The following data cover 16 crystals of three elements. Their transverse speed of sound and elastic constant C12 were calculated with r2SCAN, using the unnamed code. The mean atomic mass is not a calculated result but follows from the formula.

```
crystal,mean atomic mass (u),transverse speed of sound (km/s),C12 (GPa)
InAg2Au (P-3m1),132,1.12,81.9
La3YN (Pm-3m),104,2.18,38.5
HfZn2Ge (P4/mmm),95,2.46,84.7
Ti2Pb2O5 (P4/mmm),66,2.63,143.4
Si2Ge3Sn (P3m1),65,3.34,36.4
SrHfO3 (cubic perovskite),63,3.78,78.2
HfTiC2 (P4/nmm),63,4.56,127.1
ScIn3N4 (P3m1),56,2.99,116.8
MgCdS2 (P-3m1),50,2.62,59.7
Sc2InN3 (P-3m1),41,4.75,112.5
YScN2 (P4/mmm),40,5.28,83.9
LiCo2Si (Heusler),38,4.60,111.0
YAlO3 (cubic perovskite),33,5.32,128.2
ZrSiO4 (F-43m),31,3.10,101.2
YB2C2 (P4/mbm),27,5.46,215.4
Ca3MgO4 (P4/mmm),26,5.07,65.2
```

The values of transverse speed of sound span the interval between InAg2Au, with 1.12 km/s, and YB2C2, with 5.46 km/s. There is a general tendency for a higher transverse speed of sound to be accompanied by a lower mean atomic mass. Compare Si2Ge3Sn with MgCdS2: the transverse speed of sound is 3.34 km/s for Si2Ge3Sn and 2.62 km/s for MgCdS2, so higher for Si2Ge3Sn, whereas the mean atomic mass of Si2Ge3Sn, 65 u, is higher than that of MgCdS2, 50 u. Sc2InN3 and ZrSiO4 likewise break the trend. The transverse speed of sound of Sc2InN3 is higher, at 4.75 km/s compared with 3.10 km/s, whereas its mean atomic mass is higher: 41 u against 31 u for ZrSiO4.